Computed mean nearest-neighbour distance and surface energy of films that contain copper

Listed are 12 films that contain copper with their mean nearest-neighbour distance and surface energy, all calculated with PET-MAD-S 1.6 as implemented in UPET.

```json
[
  {"crystal": "HfCu(110)", "crystal structure": "CsCl type", "film": "11.3 Å", "mean nearest-neighbour distance (Å)": 2.710, "surface energy (J/m²)": 1.873},
  {"crystal": "NiCu5(100)", "crystal structure": "C2/m", "film": "6.1 Å", "mean nearest-neighbour distance (Å)": 2.471, "surface energy (J/m²)": 1.709},
  {"crystal": "ZnCu2(001)", "crystal structure": "Cmcm", "film": "3.7 Å", "mean nearest-neighbour distance (Å)": 2.491, "surface energy (J/m²)": 1.573},
  {"crystal": "MgAl2Cu(001)", "crystal structure": "Cmcm", "film": "14.2 Å", "mean nearest-neighbour distance (Å)": 2.516, "surface energy (J/m²)": 1.557},
  {"crystal": "Al2CuPt(001)", "crystal structure": "P2_1", "film": "9.6 Å", "mean nearest-neighbour distance (Å)": 2.499, "surface energy (J/m²)": 1.431},
  {"crystal": "Al3Cu2(101)", "crystal structure": "I4/mmm", "film": "5.4 Å", "mean nearest-neighbour distance (Å)": 2.503, "surface energy (J/m²)": 1.308},
  {"crystal": "Al4Cu(110)", "crystal structure": "I4/mmm", "film": "4.0 Å", "mean nearest-neighbour distance (Å)": 2.618, "surface energy (J/m²)": 1.210},
  {"crystal": "SrCuO2(001)", "crystal structure": "Cmcm", "film": "3.9 Å", "mean nearest-neighbour distance (Å)": 1.990, "surface energy (J/m²)": 1.068},
  {"crystal": "SrGaCu2(11-20)", "crystal structure": "R-3m", "film": "4.2 Å", "mean nearest-neighbour distance (Å)": 2.567, "surface energy (J/m²)": 1.020},
  {"crystal": "CuAgO(100)", "crystal structure": "P4_322", "film": "8.8 Å", "mean nearest-neighbour distance (Å)": 1.909, "surface energy (J/m²)": 0.888},
  {"crystal": "CuAu2(0001)", "crystal structure": "P-3m1", "film": "13.4 Å", "mean nearest-neighbour distance (Å)": 2.649, "surface energy (J/m²)": 0.676},
  {"crystal": "MgCuSe2(100)", "crystal structure": "Pmn2_1", "film": "8.0 Å", "mean nearest-neighbour distance (Å)": 2.384, "surface energy (J/m²)": 0.422}
]
```

The mean nearest-neighbour distance and the surface energy show no clear relation in this table. Among these crystals, the largest mean nearest-neighbour distance belongs to HfCu(110) and the smallest mean nearest-neighbour distance to CuAgO(100).